A table of crystals of space group R-3m with their formation energy, volume per atom, Fermi velocity and density of states near the Fermi level

The table below listed the formation energy, volume per atom, Fermi velocity and density of states near the Fermi level of 19 crystals of space group R-3m, all calculated with LDA in Quantum ESPRESSO.

```
crystal,formation energy (eV/atom),volume per atom (Å³),mean Fermi velocity (×10⁵ m/s),DOS within 0.2 eV of the Fermi level (states/eV per atom)
MnNi,0.05,9.990,2.9,1.58
NiPd,0.08,12.367,3.0,1.58
NiCu,0.01,10.363,3.7,0.80
NiRu,0.17,11.745,3.9,1.25
Mo2N,-0.54,11.547,4.2,0.56
ZrTaSi2,-0.44,17.362,4.3,0.57
TiMo,0.15,15.262,4.4,1.16
ZrVN2,-1.73,9.895,4.6,0.47
MnW3,0.13,14.320,4.7,0.81
Hf2BC,-0.73,12.676,6.0,0.38
Ti2CN,-1.60,9.381,6.2,0.32
TiTaC2,-0.87,10.243,6.8,0.29
Hf2PC,-1.16,14.435,7.0,0.30
ZrTiN2,-2.14,10.346,7.0,0.38
HfTaC2,-0.90,11.310,7.5,0.27
ZrHfN2,-2.20,11.363,8.9,0.30
ZnAu3,-0.09,15.797,10.4,0.28
ZnCu3,-0.03,11.338,10.4,0.27
MgCd,-0.07,20.357,12.4,0.37
```

Crystals with a higher density of states near the Fermi level mostly had a lower Fermi velocity, though the tendency was not strict. This did not hold for MgCd and TiTaC2. Although the density of states near the Fermi level was higher for MgCd (0.37 states/eV per atom) than for TiTaC2 (0.29 states/eV per atom), the Fermi velocity of MgCd (12.4 ×10⁵ m/s) was higher than that of TiTaC2 (6.8 ×10⁵ m/s). Likewise, MnW3 did not follow the pattern. Its density of states near the Fermi level was 0.81 states/eV per atom, higher than the 0.56 states/eV per atom of Mo2N, while its Fermi velocity was 4.7 ×10⁵ m/s and thus higher than the 4.2 ×10⁵ m/s found for Mo2N.